### The maximum atomic spin moment and gap between filled and empty levels of point defects in crystals that contain sodium

For 7 point defects in crystals that contain sodium, the maximum atomic spin moment and gap between filled and empty levels were calculated with RPBE using SIESTA, and the results are given in the following table. These calculations were based on structures that had earlier been relaxed with PBE.

```
crystal	crystal structure	defect	max. spin moment of an atom (μB)	gap between filled and empty levels (eV)
NaMnO2	P2/c	Zn-doped, cell of 32 atoms	3.6	0.208
NaLiC2	C2	C vacancy (site 3 of 3), cell of 23 atoms	1.6	0.754
NaSbO3	Fd-3m	Sb vacancy, cell of 39 atoms	0.7	0.237
NaSb3F10	P6_3	Pb-doped, cell of 28 atoms	0.4	0.546
Na6CuAuO4	Cmmm	Cu vacancy, cell of 47 atoms	0.3	0.000
NaO	P-62m	Na vacancy (site 1 of 2), cell of 35 atoms	0.2	0.000
NaLiNb2O6	R3	Li vacancy, cell of 39 atoms	0.1	0.000
```

The table showed a tendency for the gap between filled and empty levels to be larger in crystals where the maximum atomic spin moment was larger. This tendency did not hold for Zn-doped NaMnO2 and Pb-doped NaSb3F10. Although Zn-doped NaMnO2 had the larger maximum atomic spin moment (3.6 μB against 0.4 μB), its gap between filled and empty levels of 0.208 eV was smaller than the 0.546 eV of Pb-doped NaSb3F10.